We begin with a table of 10 point defects in crystals that contain chromium. It shows the maximum atomic spin moment and gap between filled and empty levels of each crystal, calculated in VASP 6.6.1 with rev-vdW-DF2.

| crystal | crystal structure | defect | max. spin moment of an atom (μB) | gap between filled and empty levels (eV) |
|---|---|---|---|---|
| CrBr3 | R-3 | Cr vacancy, cell of 31 atoms | 2.87 | 0.054 |
| CrCl3 | R-3 | Cd-doped, cell of 32 atoms | 2.82 | 0.000 |
| CrClO | Pmmn | O vacancy, cell of 23 atoms | 2.85 | 0.498 |
| CrBrO | Pmmn | O vacancy, cell of 23 atoms | 2.86 | 0.407 |
| CrSe2 | P6_3/mmc | 25% I, +1% biaxial strain in the (0001) plane | 1.04 | 0.000 |
| Cr2SiGeTe6 | R3 | Sn-doped, cell of 30 atoms | 3.03 | 0.000 |
| CrGaS2Br2 | Pmm2 | 16.7% Hg | 2.80 | 0.000 |
| CrAlCl2O2 | Pmm2 | Co-doped, cell of 24 atoms | 2.66 | 0.155 |
| CrSiTe3 | R-3 | Fe-doped, cell of 30 atoms | 3.02 | 0.114 |
| CrInCl2O2 | Pmm2 | V-doped, cell of 24 atoms | 2.96 | 0.000 |

For the crystals listed, maximum atomic spin moment and gap between filled and empty levels appear to be unrelated. Compare the Cr vacancy in CrBr3 with the O vacancy in CrClO. With a maximum atomic spin moment of 2.87 μB and 2.85 μB respectively, they are very close in this respect, whereas the gap between filled and empty levels is 0.054 eV for the Cr vacancy in CrBr3 and 0.498 eV for the O vacancy in CrClO. The maximum atomic spin moment ranges from 1.04 μB for CrSe2 with 25% I to 3.03 μB for Sn-doped Cr2SiGeTe6.